## Calculated minimum direct gap and ionisation energy of films with (11-20) faces

Here are 9 films with (11-20) faces with their minimum direct gap and ionisation energy, all calculated with PBE+D3(BJ) in CP2K. Before these calculations, PBEsol serves to relax the crystal structures.

```json
[
  {"crystal": "AlGaO3(11-20)", "crystal structure": "R3c", "film": "7.3 Å", "minimum direct gap (eV)": 2.26, "ionisation energy (eV)": 7.136},
  {"crystal": "MgZnO2(11-20)", "crystal structure": "–", "film": "8 Å, Zn at the surface", "minimum direct gap (eV)": 2.08, "ionisation energy (eV)": 5.488},
  {"crystal": "AlBN2(11-20)", "crystal structure": "P3m1", "film": "4.3 Å", "minimum direct gap (eV)": 1.94, "ionisation energy (eV)": 4.919},
  {"crystal": "Al3P2N(11-20)", "crystal structure": "P3m1", "film": "7.2 Å", "minimum direct gap (eV)": 1.69, "ionisation energy (eV)": 5.689},
  {"crystal": "Al3AsP2(11-20)", "crystal structure": "P3m1", "film": "9.8 Å", "minimum direct gap (eV)": 1.04, "ionisation energy (eV)": 5.522},
  {"crystal": "Hg2TeSe(11-20)", "crystal structure": "P3m1", "film": "8.9 Å", "minimum direct gap (eV)": 0.96, "ionisation energy (eV)": 5.134},
  {"crystal": "GaIn2N3(11-20)", "crystal structure": "P3m1", "film": "6.8 Å", "minimum direct gap (eV)": 0.88, "ionisation energy (eV)": 5.300},
  {"crystal": "MgGeN2(11-20)", "crystal structure": "P3m1", "film": "8.0 Å", "minimum direct gap (eV)": 0.82, "ionisation energy (eV)": 4.978},
  {"crystal": "LaZnAgAs2(11-20)", "crystal structure": "P3m1", "film": "8.6 Å", "minimum direct gap (eV)": 0.74, "ionisation energy (eV)": 3.784}
]
```

- AlGaO3(11-20) has the highest ionisation energy in the table, 7.136 eV, and LaZnAgAs2(11-20) the lowest, 3.784 eV.
- As a rule, though not a strict one, a crystal with a larger minimum direct gap also has a higher ionisation energy.
- Compare AlBN2(11-20) with GaIn2N3(11-20). The minimum direct gap is 1.94 eV for AlBN2(11-20) and 0.88 eV for GaIn2N3(11-20). The ionisation energy is 4.919 eV and 5.300 eV. So AlBN2(11-20) has the larger minimum direct gap and yet the lower ionisation energy.
- Of the crystals in the table, 4 contain aluminium. Their mean ionisation energy is 5.816 eV, against 4.937 eV for the others.